Listed here are 9 films with (010) faces together with their density of states near the Fermi level and work function, which were computed with BLYP using SIESTA 5.4.2. The calculations start from structures that had already been relaxed with PBEsol.

```
crystal,crystal structure,film,DOS within 0.2 eV of the Fermi level (states/eV per atom),work function (eV)
HfTi2CN2(010),Imm2,8.7 Å,0.29,2.508
FeNiPd(010),Imm2,5.3 Å,1.16,4.007
ZrP2(010),Pnma,7.0 Å,0.27,3.842
TiPdSi2(010),P2_1/m,7.0 Å,0.59,3.983
ZrTaC2(010),C2/m,8.0 Å,0.36,2.938
ZrTiSi2(010),P2_1/m,5.5 Å,0.54,3.271
Ta3Mo2(010),Fmmm,9.2 Å,0.95,3.913
Fe5Co(010),Cmmm,17.9 Å,0.73,4.259
NiCu2Pt(010),Cm,4.0 Å,0.93,4.160
```

Of all the crystals in the table, FeNiPd(010) shows the highest density of states near the Fermi level (1.16 states/eV per atom) and ZrP2(010) the lowest (0.27 states/eV per atom). The work function and the density of states near the Fermi level tend to rise together: where the work function is larger, the density of states near the Fermi level is mostly higher too. This is not without exceptions. ZrP2(010), whose work function of 3.842 eV is larger than that of ZrTaC2(010) (2.938 eV), has a density of states near the Fermi level of 0.27 states/eV per atom, which is lower than the 0.36 states/eV per atom of ZrTaC2(010). Another case of this kind is found in Fe5Co(010) and FeNiPd(010). At 4.259 eV, the work function of Fe5Co(010) is larger than the 4.007 eV of FeNiPd(010), but the density of states near the Fermi level of Fe5Co(010), 0.73 states/eV per atom, is lower than the 1.16 states/eV per atom of FeNiPd(010). Among the 3 crystals that contain zirconium, the density of states near the Fermi level averages 0.39 states/eV per atom, whereas the others give a mean of 0.78 states/eV per atom.